Calculated mean nearest-neighbour distance, maximum zone-centre phonon frequency without LO shift, minimum optical phonon frequency and band gap for crystals that contain sulfur

The table below lists mean nearest-neighbour distance, maximum zone-centre phonon frequency without LO shift, minimum optical phonon frequency and band gap for 7 crystals that contain sulfur, all calculated with PBEsol in VASP.

```
crystal	structure	mean nearest-neighbour distance (Å)	max. phonon at Γ, no LO shift (cm⁻¹)	min. optical phonon at Γ (cm⁻¹)	band gap (eV)
MgPb2S3	P-3m1	2.795	278.9	49.58	0.31
CdHg3S4	P3m1	2.542	288.2	23.01	0.00
Hf2As2S	P-3m1	2.612	289.7	34.16	0.00
Zn5TeSe2S2	I-4m2	2.411	301.7	45.29	1.09
Mg3Te2S	P3m1	2.611	354.5	30.82	1.60
MgZnCd4S6	P3m1	2.454	373.8	26.22	1.34
Mg4CdS5	R3m	2.453	398.3	38.38	2.23
```

Mean band gap: 1.37 eV for the 4 crystals that contain magnesium, 0.36 eV for all the others. Mostly, the crystals with a larger band gap also show a higher maximum zone-centre phonon frequency without LO shift. MgPb2S3 goes against this: its band gap is larger than that of Hf2As2S (0.31 eV against 0.00 eV), yet its maximum zone-centre phonon frequency without LO shift is lower, 278.9 cm⁻¹ against 289.7 cm⁻¹.